## Computed values of lattice parameter c and volume per atom for crystals of space group Pmn2_1 that contain nitrogen

Calculations with PBE in VASP 6.6.1 were carried out for 8 crystals of space group Pmn2_1 that contain nitrogen, and the resulting lattice parameter c and volume per atom are tabulated below.

```
crystal    c (Å)  volume per atom (Å³)
Zn6TeCN2   6.471                  19.7
In2AsN     6.377                  21.8
Li2AlAuN2  5.095                  12.1
Ta2VN3     5.009                  10.3
ZrVN       4.915                  13.2
ScAlN2     4.887                  12.2
Li2AlAgN2  4.842                  10.7
Li2AlCuN2  4.762                   9.6
```

On the whole, a larger volume per atom is accompanied by a larger lattice parameter c, though some exceptions occur. The trend does not hold for ZrVN and Li2AlAuN2: although ZrVN has the larger volume per atom of the two (13.2 Å³ against 12.1 Å³), its lattice parameter c of 4.915 Å is smaller than the 5.095 Å of Li2AlAuN2. At one end of the range lies Zn6TeCN2, whose lattice parameter c of 6.471 Å is the largest in the table. At the other end lies Li2AlCuN2, with 4.762 Å.